# Calculated minimum direct gaps of crystals of three elements

Calculations with LDA in GPAW give the minimum direct gaps of the 15 crystals of three elements listed in the table below. A word on the structures: they were relaxed with PBE before the calculations reported here. The mean atomic mass in the table is not a result of the calculations. It follows directly from the formula.

| crystal | structure | minimum direct gap (eV) | mean atomic mass (u) |
|---|---|---|---|
| GaIn2P3 | C222_1 | 0.5 | 65 |
| BaCu2O2 | I4_1/amd | 1.4 | 59 |
| LaCuO2 | R-3m | 2.5 | 59 |
| PbAs2O6 | P-31m | 2.4 | 50 |
| ScIn3O6 | R3 | 2.0 | 49 |
| Ga3InN4 | Pm | 0.9 | 48 |
| GeSn3O8 | P2/m | 0.3 | 46 |
| ScCuS2 | P3m1 | 1.4 | 43 |
| Ge2SnO6 | C222 | 2.2 | 40 |
| Sc5In2N7 | C2/m | 0.9 | 39 |
| Zr3Si3N8 | Pm | 1.8 | 34 |
| SiGe3O8 | C2/m | 1.6 | 31 |
| ZnSiN2 | P3m1 | 0.6 | 30 |
| Al3InO6 | Pm | 1.8 | 29 |
| Si3GeO8 | P-4 | 5.4 | 24 |

For the crystals at hand, the mean atomic mass does not follow the minimum direct gap in any recognisable way. Taking the 9 crystals that contain oxygen on their own, we find a mean minimum direct gap of 2.2 eV. For the remaining crystals the mean is 1.0 eV.